A computational survey of density and volume per atom in crystals of space group P3m1

Calculated values of the density and volume per atom are presented for 10 crystals of space group P3m1. The calculations were carried out with SevenNet 0.13.0 at the SevenNet-l3i5 level. The mean atomic mass is not a calculated quantity but follows directly from the chemical formula.

\begin{tabular}{lrrr}
\hline
crystal & density (g/cm³) & volume per atom (Å³) & mean atomic mass (u) \\
\hline
In3Sb2As & 5.353 & 34.276 & 110.48 \\
GaIn2As3 & 5.233 & 27.718 & 87.35 \\
Ga2SbAs & 5.232 & 26.670 & 84.03 \\
Zn2CdHg3S6 & 5.837 & 24.591 & 86.44 \\
AlBAs2 & 4.131 & 18.858 & 46.91 \\
SrMg2CO & 3.410 & 15.995 & 32.85 \\
Zr2HfPb3O9 & 8.271 & 15.078 & 75.10 \\
Zn5CuO6 & 5.470 & 12.307 & 40.54 \\
Al7GaN8 & 3.574 & 10.763 & 23.17 \\
Ti2NbMoN4 & 6.726 & 10.512 & 42.58 \\
\hline
\end{tabular}

Across the table, the volume per atom spans from 10.512 Å³ in Ti2NbMoN4 up to 34.276 Å³ in In3Sb2As. On the whole, the data show a positive tendency, with a larger volume per atom mostly found alongside a higher mean atomic mass. Comparing Ti2NbMoN4 with SrMg2CO illustrates a departure from the trend. With a mean atomic mass of 42.58 u against 32.85 u, Ti2NbMoN4 might be expected to follow the pattern, yet its volume per atom of 10.512 Å³ is smaller than the 15.995 Å³ found for SrMg2CO. The mean volume per atom is 26.881 Å³ for the 4 crystals that contain arsenic and 14.874 Å³ for all others.